For 9 bismuth-doped crystals that contain nitrogen, the substitution energy, distance to the site's neighbours, change in volume per atom and maximum gap near the Fermi level were calculated with PBEsol using VASP 6.6.1, and the results are given below.

\begin{tabular}{lrrrrrr}
\hline
crystal & crystal structure & defect & substitution energy (eV) & mean distance to neighbours (Å) & change in volume (\%) & max. gap near the Fermi level (eV) \\
\hline
Sr2ZnN2 & I4/mmm & Bi-doped, cell of 25 atoms & 3.0 & 2.69 & -0.991 & 0.236 \\
Ge3Sn3N8 & P-6 & Bi-doped, cell of 28 atoms & 2.7 & 2.18 & 1.178 & 0.209 \\
InN & wurtzite & Bi-doped, cell of 36 atoms & 1.9 & 2.30 & 1.536 & 0.245 \\
Zr3SiGe2N8 & Imm2 & Bi-doped, cell of 28 atoms & 6.8 & 2.34 & 2.668 & 0.629 \\
MgGa2GeN4 & Pmm2 & Bi-doped, +2\% biaxial strain in the (001) plane, cell of 32 atoms & 3.5 & 2.20 & 2.836 & 0.795 \\
Si2GeN4 & Cc & Bi-doped, cell of 28 atoms & 4.7 & 2.15 & 4.898 & 1.439 \\
Ge2SiN4 & Imma & Bi-doped, cell of 28 atoms & 5.7 & 2.21 & 5.507 & 0.766 \\
Si3Ge3N8 & Imm2 & Bi-doped, cell of 28 atoms & 4.7 & 2.11 & 5.614 & 0.679 \\
SiGeSnN4 & Pm & Bi-doped, cell of 28 atoms & 3.0 & 2.17 & 5.824 & 0.507 \\
\hline
\end{tabular}

The distance to the site's neighbours and the change in volume per atom largely run in opposite directions: the larger the change in volume per atom, the smaller the distance to the site's neighbours in most cases. One deviation is found for Bi-doped Zr3SiGe2N8 and Bi-doped Ge3Sn3N8. The change in volume per atom is 2.668 % for Bi-doped Zr3SiGe2N8 and 1.178 % for Bi-doped Ge3Sn3N8, while the distance to the site's neighbours is 2.34 Å and 2.18 Å, so the distance to the site's neighbours of Bi-doped Zr3SiGe2N8 is larger despite its larger change in volume per atom. At the upper end of the range of change in volume per atom lies Bi-doped SiGeSnN4 with 5.824 %. At the lower end lies Bi-doped Sr2ZnN2 with -0.991 %. Neutral defects are considered, with energies referenced to the pure elements for the atoms exchanged.